Exercise: band gaps for crystals of 5 elements

The band gaps of 8 crystals of 5 elements were calculated with PBE+D3(BJ). The program was GPAW 26.7.0. The results are in the table. All structures were first relaxed. This was done with PBEsol. The mean atomic mass needs no calculation of the crystal. The formula is enough.

| crystal | band gap (eV) | mean atomic mass (u) |
|---|---|---|
| MgAlGa3CdS8 (R3m) | 1.6 | 45.0 |
| AlGa2InSbAs3 (Pmm2) | 0.0 | 78.5 |
| AlGa2InSbAs3 (Pm) | 0.3 | 78.5 |
| Zn4Si2GeSnO12 (R3) | 2.7 | 35.1 |
| AlGa4InAs2P4 (Cm) | 1.3 | 57.9 |
| AlGaIn2Sb2As2 (Pmm2) | 0.0 | 90.0 |
| AlGa5As3PN2 (Pm) | 0.0 | 54.9 |
| Ga2In2SbAsP2 (Cm) | 0.0 | 78.5 |

4 crystals in the table contain antimony. Their mean band gap is 0.1 eV. The other crystals have a mean band gap of 1.4 eV. Crystals with a higher mean atomic mass mostly have a smaller band gap. Not every pair follows the trend. Take AlGa2InSbAs3 (Pm) and AlGa5As3PN2, with a mean atomic mass of 78.5 u and 54.9 u. The band gap values are 0.3 eV and 0.0 eV. So the band gap of AlGa2InSbAs3 (Pm) is larger, against the trend.